Calculated band gap, electron affinity and ionisation energy of films with (11-20) faces that contain germanium

The values in the table below are the band gap, electron affinity and ionisation energy of 8 films with (11-20) faces that contain germanium, calculated with r2SCAN using GPAW 26.7.0. Before these calculations, the structures were relaxed with PBE.

<table>
<tr><th>crystal</th><th>crystal structure</th><th>film</th><th>band gap (eV)</th><th>electron affinity (eV)</th><th>ionisation energy (eV)</th></tr>
<tr><td>SiGe(11-20)</td><td>wurtzite</td><td>3.9 Å, H-capped</td><td>3.3</td><td>2.43</td><td>5.711</td></tr>
<tr><td>SiGe3(11-20)</td><td>P3m1</td><td>10.0 Å, H-capped</td><td>1.4</td><td>3.35</td><td>4.718</td></tr>
<tr><td>GeTe(11-20)</td><td>R3m</td><td>8.4 Å</td><td>0.8</td><td>4.08</td><td>4.924</td></tr>
<tr><td>Ge2PbTe3(11-20)</td><td>–</td><td>13 Å, Pb at the surface</td><td>0.7</td><td>3.58</td><td>4.261</td></tr>
<tr><td>CdGe2Te3(11-20)</td><td>–</td><td>13 Å, Cd at the surface</td><td>0.6</td><td>4.16</td><td>4.796</td></tr>
<tr><td>Ge(11-20)</td><td>R-3</td><td>12.5 Å, H-capped</td><td>0.5</td><td>4.04</td><td>4.518</td></tr>
<tr><td>Ge2SnTe3(11-20)</td><td>–</td><td>13 Å, Sn at the surface</td><td>0.3</td><td>3.89</td><td>4.210</td></tr>
<tr><td>BeGeAsP(11-20)</td><td>R3m</td><td>9.5 Å</td><td>0.2</td><td>5.01</td><td>5.228</td></tr>
</table>

The largest band gap belongs to SiGe(11-20) and the smallest band gap belongs to BeGeAsP(11-20), with values of 3.3 eV and 0.2 eV. The band gap and the electron affinity broadly run against each other here, so that a larger band gap usually comes with a smaller electron affinity. Not every pair fits, though. GeTe(11-20) has a band gap of 0.8 eV and Ge2SnTe3(11-20) one of 0.3 eV, so GeTe(11-20) is the one with the larger band gap, and still its electron affinity of 4.08 eV is larger than the 3.89 eV of Ge2SnTe3(11-20).